Summary of computed mean nearest-neighbour distance, effective hole mass and formation energy for crystals of four elements

The table lists the mean nearest-neighbour distance, effective hole mass and formation energy of 10 crystals of four elements, calculated with LDA in GPAW 26.7.0.

| crystal | structure | mean nearest-neighbour distance (Å) | hole mass (mₑ) | formation energy (eV/atom) |
|---|---|---|---|---|
| Al2Ga4As3P3 | C2 | 2.38 | 0.20 | -0.41 |
| AuCSN | P6_3mc | 1.51 | 0.55 | 0.44 |
| YScAl2O6 | I-42m | 1.92 | 1.03 | -3.59 |
| AlIn2AsP2 | I-4m2 | 2.46 | 0.16 | -0.33 |
| Al4SbAs2P | Pm | 2.43 | 0.36 | -0.40 |
| KTlTeCl6 | F-43m | 2.71 | 2.25 | -1.21 |
| AlGaIn2S6 | P-6m2 | 2.41 | 0.78 | -0.74 |
| AlIn2As2P | Cm | 2.44 | 0.12 | -0.31 |
| WMoSe3S | Cm | 2.44 | 0.88 | -0.78 |
| Ca2ScTaO6 | P4/mmm | 2.08 | 0.71 | -3.42 |

- Among these crystals, the formation energy reached its maximum of 0.44 eV/atom for AuCSN and its minimum of -3.59 eV/atom for YScAl2O6.
- When the crystals were compared pairwise, the one with the higher formation energy usually had the smaller effective hole mass.
- For AuCSN and Al2Ga4As3P3, the relation was reversed: AuCSN had the higher formation energy (0.44 eV/atom, compared with -0.41 eV/atom), yet its effective hole mass (0.55 mₑ) was larger than that of Al2Ga4As3P3 (0.20 mₑ).
- For the 4 crystals that contain phosphorus, the formation energy averaged -0.36 eV/atom. The other crystals averaged -1.55 eV/atom.